# Table of volume per atom, transverse speed of sound, shear modulus and Poisson's ratio for crystals that contain aluminium

In the table, 11 crystals that contain aluminium are given with their volume per atom, transverse speed of sound, shear modulus and Poisson's ratio, which were obtained from EAM calculations in LAMMPS 22 Jul 2025.

```
crystal             volume per atom (Å³)  transverse speed of sound (km/s)  shear modulus (GPa)  Poisson's ratio
Al2CoNi (P2_1)                     11.71                               3.5                74.97            0.313
Al3Cu (Cu3Au type)                 15.56                               3.2                39.93            0.330
Al5Cu (Pmmm)                       15.90                               3.1                33.53            0.335
Al8Co3Ni (Pm-3m)                   14.87                               3.2                41.81            0.339
AlCoCu2 (R3m)                      12.79                               2.0                28.86            0.352
TiAlCu (Imma)                      15.21                               2.4                29.92            0.352
AlCoNiPt (Pmmm)                    12.99                               2.1                46.23            0.367
AlAg (P-6m2)                       17.03                               2.0                26.81            0.368
TaAl10Cu (R-3)                     16.43                               2.3                23.28            0.371
AlMo2 (fluorite)                   18.62                               2.2                30.98            0.403
MgAl7 (P-6m2)                      17.46                               2.6                16.49            0.408
```

A tendency can be seen for the Poisson's ratio to be higher in crystals whose volume per atom is larger. Al5Cu and AlCoNiPt go against this. Although the volume per atom of Al5Cu (15.90 Å³) is larger than that of AlCoNiPt (12.99 Å³), a lower Poisson's ratio is obtained for Al5Cu: 0.335 against 0.367. The largest volume per atom in the table is found for AlMo2 (18.62 Å³), the smallest for Al2CoNi (11.71 Å³).